# Crystals that contain hydrogen, calculated formation energy, mean nearest-neighbour distance and effective electron mass

We calculated formation energy, mean nearest-neighbour distance and effective electron mass for 10 crystals that contain hydrogen with PBEsol, using VASP. The table gives the results.

| crystal | formation energy (eV/atom) | mean nearest-neighbour distance (Å) | electron mass (mₑ) |
|---|---|---|---|
| Cs4H3F (Pm-3m) | -0.81 | 3.07 | 0.42 |
| Rb3KH4 (Pm-3m) | -0.19 | 2.93 | 0.50 |
| Li4H3Cl (Pm-3m) | -0.68 | 2.24 | 0.53 |
| KCaLuH6 (P-6m2) | -0.42 | 2.23 | 0.68 |
| Y2H2C (I-4m2) | -0.19 | 2.19 | 1.59 |
| Mg3H3N (Pm-3m) | -0.50 | 2.09 | 0.45 |
| Mg2FeH6 (Fm-3m) | -0.38 | 1.70 | 0.86 |
| Ca2AsH3O6 (P-62m) | -1.69 | 1.46 | 0.42 |
| BaCaGe2H4O8 (I-4) | -1.93 | 1.45 | 0.42 |
| NaHO (Pbcm) | -1.37 | 1.44 | 0.43 |

In most cases, the formation energy increases as the effective electron mass does. KCaLuH6 departs from this. Its effective electron mass is larger than that of Rb3KH4 (0.68 mₑ against 0.50 mₑ), yet its formation energy is lower (-0.42 eV/atom against -0.19 eV/atom). Averaged over the 3 crystals that contain oxygen, the formation energy is -1.66 eV/atom. For the rest it is -0.45 eV/atom.